**Calculated mean nearest-neighbour distance and lattice parameter b of crystals of space group P-1 that contain aluminium**

The entries in the table are the mean nearest-neighbour distance and lattice parameter b of 6 crystals of space group P-1 that contain aluminium, computed with PET-MAD-S 1.6 in UPET 0.3.1. The column with the mean atomic mass is taken from the formula of each crystal rather than computed.

```
crystal     mean atomic mass (u)  mean nearest-neighbour distance (Å)  b (Å)
AlAuPt2F12                 52.63                                 1.89  5.267
AlAgPt2F12                 47.06                                 1.89  5.280
AlCuPt2F12                 44.29                                 1.88  5.337
Li9Al4                     13.11                                 2.69  5.409
AlCu                       45.26                                 2.45  6.326
Al2SiO5                    20.26                                 1.72  7.127
```

- Of the crystals listed, Al2SiO5 has the largest lattice parameter b, 7.127 Å, and AlAuPt2F12 the smallest, 5.267 Å.
- There is a general tendency in the table for the lattice parameter b to be smaller when the mean atomic mass is higher.
- The trend does not hold for AlCu and AlCuPt2F12. With 45.26 u, AlCu has the higher mean atomic mass (against 44.29 u for AlCuPt2F12), but its lattice parameter b is larger: 6.326 Å against 5.337 Å.
- The series AlCuPt2F12 5.337 Å, AlAgPt2F12 5.280 Å, AlAuPt2F12 5.267 Å replaces a single element by the next one down its group, and each step lowers the lattice parameter b.
- Taking the 3 crystals that contain fluorine as one group and the rest as another, the mean lattice parameter b comes to 5.295 Å and 6.287 Å.